Below are the mean nearest-neighbour distance and band gap of 11 films with (101) faces that contain oxygen. They were calculated with HSE06. The program was the unnamed code.

```
crystal        crystal structure    film  mean nearest-neighbour distance (Å)  band gap (eV)
BeO(101)                P4_2/mnm   9.3 Å                                1.559            7.2
ScVO4(101)                I4_1/a   4.4 Å                                1.745            4.9
GeO2(101)               P4_12_12  12.3 Å                                1.755            5.1
YVO4(101)                 I4_1/a  13.7 Å                                1.793            4.7
HfGeO4(101)               I4_1/a   8.8 Å                                1.810            5.0
CaWO4(101)                I4_1/a   4.7 Å                                1.848            6.6
CaMoO4(101)               I4_1/a  14.2 Å                                1.860            5.2
TiO2(101)               I4_1/amd  14.0 Å                                1.864            4.0
LaNbO4(101)               I4_1/a   4.9 Å                                1.907            5.8
HfO2(101)               P4_2/nmc  11.7 Å                                2.067            5.9
Ba3Lu2O6(101)             I4/mmm  12.6 Å                                2.248            3.9
```

Knowing the band gap of a crystal here says little about its mean nearest-neighbour distance. No crystal in the table has a band gap above that of BeO(101), which is 7.2 eV. None has a band gap below that of Ba3Lu2O6(101), which is 3.9 eV.